Here we look at 6 films that contain silicon. For each one, r2SCAN+D3(BJ) calculations in the unnamed plane-wave code gave the surface energy and mean nearest-neighbour distance shown in the table.

```
crystal,crystal structure,film,surface energy (J/m²),mean nearest-neighbour distance (Å)
Si3N4(0001),P6_3/m,5.8 Å,3.1,1.653
TiSi2(110),Fddd,8.2 Å,2.7,2.487
W2MoSi6(001),C222,13.2 Å,2.6,2.491
VSi2(0001),P6_422,4.2 Å,2.6,2.450
SiC(100),C2/m,10.0 Å,1.6,1.719
Zn2SiO4(010),Pbam,9.4 Å,1.4,1.823
```

Sorting by mean nearest-neighbour distance does not sort the crystals by surface energy in any clear way, so the two seem unrelated in this table. Start with the extremes: the mean nearest-neighbour distance is largest for W2MoSi6(001), at 2.491 Å, and smallest for Si3N4(0001), at 1.653 Å.